Calculated density of states near the Fermi level and distance to the site's neighbours of niobium-doped crystals

This table contains calculated values of density of states near the Fermi level and distance to the site's neighbours for 9 niobium-doped crystals. All calculations were done in the unnamed code using r2SCAN.

```json
[
  {"crystal": "MoN", "crystal structure": "P6_3/mmc", "defect": "Nb-doped, −0.8% biaxial strain in the (0001) plane, cell of 32 atoms", "DOS within 0.4 eV of the Fermi level (states/eV per atom)": 0.348, "mean distance to neighbours (Å)": 2.1442},
  {"crystal": "Au", "crystal structure": "fcc", "defect": "Nb-doped, cell of 27 atoms", "DOS within 0.4 eV of the Fermi level (states/eV per atom)": 0.451, "mean distance to neighbours (Å)": 2.8871},
  {"crystal": "Bi", "crystal structure": "R-3m", "defect": "Nb-doped, cell of 32 atoms", "DOS within 0.4 eV of the Fermi level (states/eV per atom)": 0.394, "mean distance to neighbours (Å)": 2.9996},
  {"crystal": "Ti2Cu", "crystal structure": "I4/mmm", "defect": "Nb-doped, cell of 27 atoms", "DOS within 0.4 eV of the Fermi level (states/eV per atom)": 0.759, "mean distance to neighbours (Å)": 2.8253},
  {"crystal": "Ti3Ta3Al2C4", "crystal structure": "P3m1", "defect": "Nb-doped, cell of 48 atoms", "DOS within 0.4 eV of the Fermi level (states/eV per atom)": 0.328, "mean distance to neighbours (Å)": 2.1401},
  {"crystal": "TaRe", "crystal structure": "Cmmm", "defect": "Nb-doped, cell of 32 atoms", "DOS within 0.4 eV of the Fermi level (states/eV per atom)": 0.480, "mean distance to neighbours (Å)": 2.7545},
  {"crystal": "Hf2WMoO10", "crystal structure": "Cm", "defect": "Nb-doped, cell of 28 atoms", "DOS within 0.4 eV of the Fermi level (states/eV per atom)": 0.053, "mean distance to neighbours (Å)": 2.0112},
  {"crystal": "HfN", "crystal structure": "rock salt", "defect": "Nb-doped, cell of 54 atoms", "DOS within 0.4 eV of the Fermi level (states/eV per atom)": 0.284, "mean distance to neighbours (Å)": 2.3134},
  {"crystal": "Au5Sn", "crystal structure": "R32", "defect": "Nb-doped, cell of 24 atoms", "DOS within 0.4 eV of the Fermi level (states/eV per atom)": 0.356, "mean distance to neighbours (Å)": 2.9334}
]
```

With 0.759 states/eV per atom, Nb-doped Ti2Cu has the highest density of states near the Fermi level in the table, while Nb-doped Hf2WMoO10 has the lowest, 0.053 states/eV per atom. For most crystals in the table, a higher density of states near the Fermi level corresponds to a larger distance to the site's neighbours. This does not hold for Nb-doped Ti2Cu and Nb-doped Bi: Nb-doped Ti2Cu has the higher density of states near the Fermi level of the two, 0.759 states/eV per atom compared with 0.394 states/eV per atom, while its distance to the site's neighbours of 2.8253 Å is smaller than the 2.9996 Å of Nb-doped Bi.